**Crystals of three elements: formation energy and volume per atom**

This table summarizes calculated values of formation energy and volume per atom for 9 crystals of three elements. Each value comes from MACE-MPA-0, as implemented in MACE.

| crystal | formation energy (eV/atom) | volume per atom (Å³) |
|---|---|---|
| Sc2TiO5 (Cmc2_1) | -3.5372 | 12.83 |
| Sr3P2O8 (R-3m) | -3.0597 | 13.26 |
| SrRuO3 (Pnma) | -1.9260 | 12.54 |
| NaAuO2 (P-3m1) | -0.5442 | 13.58 |
| AlInSe2 (Pmmm) | -0.5114 | 24.19 |
| Co3Ni2Si10 (C2/m) | -0.4599 | 13.10 |
| GaTlTe2 (I4/mcm) | -0.4029 | 32.61 |
| AlFe2W (Heusler) | -0.2137 | 12.42 |
| Si6SnC7 (R3m) | -0.0654 | 11.32 |

Among these crystals, Si6SnC7 has the highest formation energy, at -0.0654 eV/atom, while Sc2TiO5 has the lowest, at -3.5372 eV/atom. Knowing the volume per atom of a crystal in this set says little about its formation energy.